### Computed minimum direct gaps of selected crystals that contain palladium

The minimum direct gaps in this table were calculated for 6 crystals that contain palladium with r2SCAN+rVV10. The calculations were run in VASP. The crystal structures had been relaxed with r2SCAN before these calculations. The column for mean atomic mass needs no calculation, since it follows from the chemical formula.

| crystal | mean atomic mass (u) | minimum direct gap (eV) |
|---|---|---|
| Nb2Pd3Te8 (Pbam) | 117.37 | 0.42 |
| Nb2Pd3Se8 (Pbam) | 87.45 | 0.77 |
| Nb2Pd3S8 (Pbam) | 58.58 | 0.97 |
| Sr2PdO3 (Immm) | 54.94 | 0.88 |
| Rb2PdF6 (Fm-3m) | 43.48 | 2.70 |
| Na2PdC2 (P-3m1) | 35.28 | 1.03 |

As a rule, though with some exceptions, the crystals with the larger minimum direct gaps have the lower mean atomic masses. For Nb2Pd3S8 (minimum direct gap 0.97 eV, mean atomic mass 58.58 u) and Sr2PdO3 (minimum direct gap 0.88 eV, mean atomic mass 54.94 u), the tendency fails: the larger minimum direct gap belongs to Nb2Pd3S8, yet its mean atomic mass is higher.

For the 3 crystals in the table that contain niobium, the mean minimum direct gap comes to 0.72 eV. The remaining crystals have a mean of 1.54 eV. The minimum direct gap is largest for Rb2PdF6 and smallest for Nb2Pd3Te8, with values of 2.70 eV and 0.42 eV.